Crystals that contain caesium: density, mean nearest-neighbour distance, formation energy and band gap

The numbers below are calculated, not measured. They give density, mean nearest-neighbour distance, formation energy and band gap for 12 crystals that contain caesium, from r2SCAN runs in VASP 6.6.1.

```
crystal,structure,density (g/cm³),mean nearest-neighbour distance (Å),formation energy (eV/atom),band gap (eV)
CsSeN,Amm2,4.4,2.18,0.180,0.00
CsNiF3,cubic perovskite,5.7,2.26,-2.547,2.98
CsAuO,Cmcm,6.2,2.35,-0.938,1.78
CsIn2MoF6,Fm-3m,4.4,2.38,-2.239,0.29
Cs2LiScCl6,R-3m,3.2,2.73,-2.385,4.29
CsKNaYCl6,F-43m,2.7,2.86,-2.416,5.67
Cs2CdPbCl6,P4/mmm,4.0,2.89,-1.753,1.67
Cs2NaLaCl6,Fm-3m,3.2,2.96,-2.465,5.41
Cs3MnBr5,I4/mcm,3.9,3.02,-1.919,3.81
CsSrCl3,cubic perovskite,3.0,3.07,-2.605,5.75
Cs2AgSbI6,P4/mmm,4.7,3.20,-1.060,0.00
Cs2AuBiI6,P4/mmm,5.3,3.22,-1.014,0.00
```

If you sort by band gap, the formation energy mostly drops as you go. A larger band gap tends to mean a lower formation energy. Compare CsAuO with CsIn2MoF6. CsAuO has a larger band gap (1.78 eV against 0.29 eV). Its formation energy, though, is higher: -0.938 eV/atom against -2.239 eV/atom. For formation energy, CsSeN is at the top with 0.180 eV/atom. CsSrCl3 is at the bottom with -2.605 eV/atom. Of these crystals, 5 contain chlorine. Their mean formation energy is -2.325 eV/atom, against -1.362 eV/atom for the rest.